For 10 films with (100) faces, the following table gives the surface energy, minimum direct gap, electron affinity and mean nearest-neighbour distance. These values come from calculations with r2SCAN+D3(BJ)-ATM, carried out in the unnamed code.

```
crystal            crystal structure    film  surface energy (J/m²)  minimum direct gap (eV)  electron affinity (eV)  mean nearest-neighbour distance (Å)
AlGa2As3(100)                   Imm2   6.0 Å                    0.9                    1.065                   4.823                                2.432
AgSbS(100)                      Pnma  18.5 Å                    0.4                    0.697                   4.390                                2.455
GaCuS2(100)                   Pmn2_1   5.7 Å                    0.6                    1.120                   4.337                                2.212
GaInSb2(100)                  Pmn2_1   8.9 Å                    0.6                    1.091                   3.878                                2.685
SrAlGaSe4(100)                P4/nbm  11.5 Å                    0.4                    2.671                   3.719                                2.515
Mg2ZnCd2S5(100)                 Imm2   6.0 Å                    0.7                    2.510                   3.588                                2.390
Sr2ZnCu2S2O2(100)             I4/mmm   6.0 Å                    1.1                    0.742                   3.026                                2.240
Li2MgZrO4(100)                 I-4m2   6.3 Å                    1.2                    3.437                   1.891                                2.042
SrHfO3(100)                     Pnma   5.8 Å                    1.4                    3.752                   1.441                                2.074
Ba2ZrO4(100)                  I4/mmm   6.3 Å                    1.2                    2.958                   0.953                                2.233
```

A general trend links the two properties, in that a larger electron affinity usually comes with a smaller minimum direct gap. GaCuS2(100) and Sr2ZnCu2S2O2(100) run against this tendency. GaCuS2(100) has the larger electron affinity (4.337 eV against 3.026 eV), while its minimum direct gap of 1.120 eV is larger than the 0.742 eV of Sr2ZnCu2S2O2(100). The two ends of the table in minimum direct gap are SrHfO3(100), with 3.752 eV, and AgSbS(100), with 0.697 eV, the former having the largest minimum direct gap and the latter the smallest minimum direct gap.